Calculated maximum atomic spin moment, distance to the site's neighbours and gap between filled and empty levels for nickel-doped crystals

For 8 nickel-doped crystals, the maximum atomic spin moment, distance to the site's neighbours and gap between filled and empty levels were calculated with PBEsol using the unnamed plane-wave code, and the results are given below.

| crystal | crystal structure | defect | max. spin moment of an atom (μB) | mean distance to neighbours (Å) | gap between filled and empty levels (eV) |
|---|---|---|---|---|---|
| ZnH2O2 | – | Ni-doped, sheet, cell of 45 atoms | 1.564 | 2.053 | 1.166 |
| Ga2O3 | C2/m | Ni-doped, cell of 30 atoms | 1.784 | 1.849 | 0.674 |
| GaN | zinc blende | Ni-doped, cell of 32 atoms | 1.586 | 1.936 | 0.612 |
| Fe2TeSO8F2 | C2 | Ni-doped, cell of 28 atoms | 3.673 | 1.925 | 0.582 |
| ZnS | P6_3mc | Ni-doped, cell of 36 atoms | 1.170 | 2.231 | 0.000 |
| ZnGa2O4 | spinel | Ni-doped, cell of 28 atoms | 1.514 | 1.955 | 0.000 |
| LaAlO3 | R-3c | Ni-doped, cell of 70 atoms | 0.755 | 1.930 | 0.000 |
| ZnO | zinc blende | Ni-doped, cell of 54 atoms | 1.528 | 1.940 | 0.000 |

The maximum atomic spin moment of Ni-doped ZnH2O2 (1.564 μB) was close to that of Ni-doped GaN (1.586 μB). Their gap between filled and empty levels, however, was clearly different, at 1.166 eV and 0.612 eV. A larger maximum atomic spin moment generally went together with a larger gap between filled and empty levels. Against this tendency, the gap between filled and empty levels of Ni-doped Fe2TeSO8F2 (0.582 eV) was smaller than that of Ni-doped ZnH2O2 (1.166 eV), even though its maximum atomic spin moment was larger (3.673 μB against 1.564 μB).